Table of effective electron mass, volume per atom and band gap for crystals that contain oxygen

Using SIESTA and BLYP, the effective electron mass, volume per atom and band gap were calculated for 14 crystals that contain oxygen, as listed in the table below.

| crystal | structure | electron mass (mₑ) | volume per atom (Å³) | band gap (eV) |
|---|---|---|---|---|
| NaTaO3 | P4/mbm | 0.428 | 12.5 | 2.16 |
| HfSi2O6 | C222 | 0.575 | 17.6 | 4.92 |
| BaCaHf2O6 | P4/mmm | 0.507 | 14.8 | 3.54 |
| CaZn5O6 | Cm | 0.214 | 13.6 | 1.36 |
| SiO2 | Fddd | 0.660 | 14.4 | 5.51 |
| Ca2HfSnO6 | Amm2 | 0.378 | 14.6 | 2.47 |
| NaLaSn2O6 | I-42m | 0.248 | 14.1 | 0.97 |
| YTaO4 | P2/c | 1.899 | 13.0 | 3.93 |
| ZrHfPb2O6 | P4mm | 0.346 | 15.3 | 2.33 |
| TaAgO3 | cubic perovskite | 0.352 | 13.1 | 1.81 |
| KTaO3 | cubic perovskite | 0.406 | 13.4 | 1.98 |
| SrHfSi3O9 | P-6c2 | 0.489 | 14.3 | 4.75 |
| Si2SnO6 | C222 | 0.735 | 16.9 | 2.80 |
| Hf2AlCuO6 | R3 | 0.505 | 11.6 | 1.93 |

The effective electron mass ranges from 0.214 mₑ for CaZn5O6 up to 1.899 mₑ for YTaO4. The effective electron mass mostly rises along with the band gap. Ca2HfSnO6 and Hf2AlCuO6 go against this: Ca2HfSnO6 has a band gap of 2.47 eV and Hf2AlCuO6 one of 1.93 eV, but the effective electron mass is 0.378 mₑ for Ca2HfSnO6 and 0.505 mₑ for Hf2AlCuO6, so that of Ca2HfSnO6 is smaller. The same break in the trend shows up for SrHfSi3O9 and Si2SnO6. Although SrHfSi3O9 has the larger band gap of the two (4.75 eV versus 2.80 eV), its effective electron mass (0.489 mₑ) is smaller than that of Si2SnO6 (0.735 mₑ). With BLYP, expect volumes slightly above measured values and densities slightly below them.